Calculated values of density, formation energy and density of states near the Fermi level across crystals of space group Immm

For 13 crystals of space group Immm, we calculated the density, formation energy and density of states near the Fermi level with PBE, using CP2K 2026.2, and the results are collected in the table below.

| crystal | density (g/cm³) | formation energy (eV/atom) | DOS within 0.2 eV of the Fermi level (states/eV per atom) |
|---|---|---|---|
| Co2PdSi6 | 5.2 | -0.318 | 0.289 |
| GaSbSe3 | 5.7 | -0.182 | 0.304 |
| Zr2HfN3 | 9.3 | -1.803 | 0.319 |
| Co2PtGe6 | 8.3 | -0.121 | 0.355 |
| CuAg3Sn2 | 8.4 | 0.087 | 0.364 |
| Hf2Nb2SiN5 | 9.9 | -1.042 | 0.366 |
| Zr2Ti3N5 | 6.2 | -1.768 | 0.388 |
| HfTi2N3 | 8.4 | -1.771 | 0.422 |
| HfMo2N3 | 10.5 | -0.736 | 0.460 |
| Co2RuSi6 | 5.3 | -0.323 | 0.468 |
| Ti2NiSi6 | 3.9 | -0.272 | 0.581 |
| BiSbSe3 | 6.7 | -0.067 | 0.588 |
| Ni2Mo | 9.5 | -0.085 | 0.739 |

Among these crystals, HfMo2N3 has the highest density at 10.5 g/cm³, while Ti2NiSi6 has the lowest at 3.9 g/cm³. The data give no clear sign that the formation energy depends on the density in this set. Co2PtGe6 and HfTi2N3 have nearly the same density (8.3 g/cm³ and 8.4 g/cm³), but their formation energy differs clearly, at -0.121 eV/atom and -1.771 eV/atom.